### Calculated bulk modulus and elastic constant C44 of crystals that contain silicon

Using the unnamed code, I obtained the bulk modulus and elastic constant C44 of 18 crystals that contain silicon at the PBE level. These calculated values are listed in the table.

| crystal | bulk modulus (GPa) | C44 (GPa) |
|---|---|---|
| SiO2 (P4_2/mnm) | 267.6 | 226.4 |
| CoW2Si (F-43m) | 243.2 | 73.0 |
| WSi2 (P6_422) | 220.3 | 138.2 |
| FeSi (P2_13) | 218.2 | 153.1 |
| HfSiO4 (I4_1/amd) | 212.9 | 105.2 |
| HfSi2SnO8 (I-4m2) | 195.1 | 90.4 |
| SiC (P-6m2) | 191.8 | 105.8 |
| MnAlNiSi (F-43m) | 189.8 | 114.7 |
| MnSi2 (I4/mcm) | 182.6 | 95.1 |
| NiSi (P2_13) | 180.2 | 66.1 |
| Ti2CoSi (F-43m) | 155.2 | 58.4 |
| ZrPtSi (half-Heusler) | 154.8 | 73.3 |
| Si3SnC2 (P3m1) | 103.0 | 45.0 |
| Si3Ge2SnC2 (P3m1) | 92.3 | 55.5 |
| Si7Ge (P-43m) | 85.1 | 72.5 |
| Si14GePb (P-42m) | 79.2 | 65.0 |
| Si3Ge3Sn2 (P3m1) | 58.5 | 32.3 |
| Li2CdSiS4 (I-4) | 40.0 | 26.7 |

Crystals with a higher bulk modulus tend to have a higher elastic constant C44 as well, although the trend is not strict. An exception is CoW2Si: its bulk modulus of 243.2 GPa is higher than that of MnAlNiSi (189.8 GPa), but its elastic constant C44 is lower, 73.0 GPa compared with 114.7 GPa. The calculated elastic constant C44 is lowest for Li2CdSiS4, with 26.7 GPa, and highest for SiO2, with 226.4 GPa.

These calculations leave open whether each crystal can be made. Some of the structures exist only on paper.